### Density of states near the Fermi level, maximum shift of a host atom and outward shift of the neighbours of point defects in crystals that contain lutetium, as calculated

For 7 point defects in crystals that contain lutetium we calculated the density of states near the Fermi level, maximum shift of a host atom and outward shift of the neighbours with r2SCAN in VASP, and the table collects the results.

| crystal | crystal structure | defect | DOS within 0.4 eV of the Fermi level (states/eV per atom) | max. shift of a host atom (Å) | mean outward shift of neighbours (Å) |
|---|---|---|---|---|---|
| LuGa3 | Cu3Au type | Ga-on-Lu antisite, cell of 32 atoms | 0.33 | 0.1 | −0.062 |
| Lu2Pd2Pb | P4/mbm | Pd vacancy, cell of 29 atoms | 0.49 | 0.1 | −0.027 |
| LuAl2 | cubic Laves | Al vacancy, cell of 23 atoms | 0.55 | 0.1 | −0.050 |
| LuH2 | fluorite | H vacancy, cell of 23 atoms | 0.22 | 0.0 | −0.001 |
| LuInAu2 | Heusler | Lu vacancy, cell of 31 atoms | 0.38 | 0.4 | −0.372 |
| LuZnCuAs2 | P3m1 | Zn vacancy, cell of 29 atoms | 0.20 | 0.1 | −0.073 |
| LuMg | CsCl type | Mg vacancy, cell of 31 atoms | 0.89 | 0.1 | −0.060 |

If you sort by maximum shift of a host atom, the outward shift of the neighbours tends to drop as you go along. It is a tendency, not a strict rule. If you scan the outward shift of the neighbours column, the top value belongs to the H vacancy in LuH2 with −0.001 Å and the bottom value to the Lu vacancy in LuInAu2 with −0.372 Å.